### Crystals of space group Pmmm that contain copper: density, lattice parameter a and formation energy

Below are 10 crystals of space group Pmmm that contain copper. The density, lattice parameter a and formation energy shown for them are SevenNet-0 results from SevenNet 0.13.0. The mean atomic mass needs no calculation of this kind. You can read it off the formula.

| crystal | density (g/cm³) | mean atomic mass (u) | a (Å) | formation energy (eV/atom) |
|---|---|---|---|---|
| Ce4CdCu2Au | 9.01 | 125 | 4.1856 | −0.218 |
| InCuAgPt | 12.09 | 120 | 4.0178 | −0.169 |
| Co2Cu2AgAuSn2 | 10.52 | 98 | 3.9333 | 0.118 |
| CuPbSO | 7.49 | 80 | 3.9172 | −0.320 |
| Ba2YCu3O7 | 6.20 | 51 | 3.8459 | −1.852 |
| NiCuPdSn | 9.86 | 87 | 3.8252 | −0.258 |
| CoCuAuSn | 11.64 | 110 | 3.7626 | 0.097 |
| MnNi5CuPt | 10.66 | 76 | 3.6898 | −0.021 |
| AlCuRh | 6.64 | 64 | 2.9505 | −0.322 |
| AlCu3 | 7.24 | 54 | 2.6965 | −0.163 |

Now compare the lattice parameter a with the mean atomic mass. Crystals whose lattice parameter a is larger mostly have a higher mean atomic mass too. This is a tendency, not a strict rule. Not every pair follows this. For CuPbSO, the lattice parameter a is 3.9172 Å, above the 3.7626 Å of CoCuAuSn. But the mean atomic mass of CuPbSO is 80 u, which is lower than the 110 u of CoCuAuSn.